## Crystals of space group I-4: formation energy, mean nearest-neighbour distance and density

Calculated with MACE-MPA-0+D3(BJ) in MACE: formation energy, mean nearest-neighbour distance and density of 12 crystals of space group I-4. Unlike the other columns, the mean atomic mass needs no calculation. The formula fixes it.

```
crystal     mean atomic mass (u)  formation energy (eV/atom)  mean nearest-neighbour distance (Å)  density (g/cm³)
LiH2N                          6                     -0.6599                                 1.29              1.2
Ba2SiGeN4                     54                     -0.9348                                 2.03              6.0
Mg2SiGeN4                     26                     -1.0366                                 1.85              3.8
Sr2SiGeN4                     41                     -1.0511                                 1.98              5.1
Ca2SiGeN4                     30                     -1.1421                                 1.94              3.9
SiGePb2O8                     54                     -1.6663                                 1.81              7.9
Mg4ZrGeO8                     28                     -2.7451                                 1.89              3.5
BaCaHfSnO6                    57                     -3.0343                                 2.18              6.9
BaZrHfPbO6                    71                     -3.1287                                 2.22              8.1
SrZrHfPbO6                    66                     -3.1413                                 2.19              7.8
Sc2TaNbO8                     41                     -3.2660                                 1.95              6.2
ZrHfTi2O8                     41                     -3.4432                                 1.90              6.3
```

The table shows a tendency: a larger mean nearest-neighbour distance goes mostly with a higher mean atomic mass. Ca2SiGeN4 and SiGePb2O8 go against this. Ca2SiGeN4 has the larger mean nearest-neighbour distance (1.94 Å against 1.81 Å), yet its mean atomic mass is lower: 30 u against 54 u.